Using the unnamed code with HSE06+D3(BJ), we computed the band gap and ionisation energy for a set of 6 films that contain oxygen, listed in the table that follows. All calculations start from structures relaxed earlier with PBE.

| crystal | crystal structure | film | band gap (eV) | ionisation energy (eV) |
|---|---|---|---|---|
| InCuO2(11-20) | R-3m | 8.4 Å | 1.337 | 5.2 |
| GaCuO2(10-10) | P6_3/mmc | 13.1 Å | 1.925 | 5.8 |
| Rb2SnO2(100) | P2_12_12_1 | 5.9 Å | 2.608 | 3.3 |
| ScInCdO4(11-20) | R3m | 7.0 Å | 2.861 | 6.5 |
| NaNbO3(10-11) | R-3 | 13.4 Å | 5.341 | 7.6 |
| HfO2(001) | P2_1/c | 7.9 Å | 5.859 | 8.2 |

Crystals with a higher ionisation energy mostly have a larger band gap as well, though the trend is not strict. Not every crystal fits, though. InCuO2(11-20) has an ionisation energy of 5.2 eV against 3.3 eV for Rb2SnO2(100), but its band gap, at 1.337 eV, is smaller than the 2.608 eV of Rb2SnO2(100).